### Calculated mean nearest-neighbour distances of crystals that contain niobium

We report the mean nearest-neighbour distances of 8 crystals that contain niobium, calculated at the PET-OMAD-S level with UPET. The mean atomic mass comes from the formula alone and needs no calculation.

| crystal | structure | mean nearest-neighbour distance (Å) | mean atomic mass (u) |
|---|---|---|---|
| MgHf2Nb | Pmm2 | 2.9865 | 118.55 |
| NbTe2 | CdI2 type | 2.7876 | 116.04 |
| ZrTaNbSi6 | P2 | 2.5846 | 59.29 |
| TiNbAl3IrRu4 | Amm2 | 2.5566 | 81.82 |
| NbInN2 | P4/mmm | 2.2253 | 58.94 |
| HfNbN2 | C2/m | 2.2224 | 74.85 |
| TaNb4N5 | P-6m2 | 2.2125 | 62.26 |
| Nb4V2C3 | C2/m | 2.1019 | 56.62 |

- The mean atomic mass and the mean nearest-neighbour distance broadly rise together: where the mean atomic mass is higher, the mean nearest-neighbour distance is mostly larger.
- HfNbN2 and ZrTaNbSi6 go against this trend: HfNbN2 has the higher mean atomic mass of the two (74.85 u against 59.29 u), yet its mean nearest-neighbour distance is smaller (2.2224 Å against 2.5846 Å).
- In this set, the mean nearest-neighbour distance spans 2.1019 Å (Nb4V2C3) to 2.9865 Å (MgHf2Nb).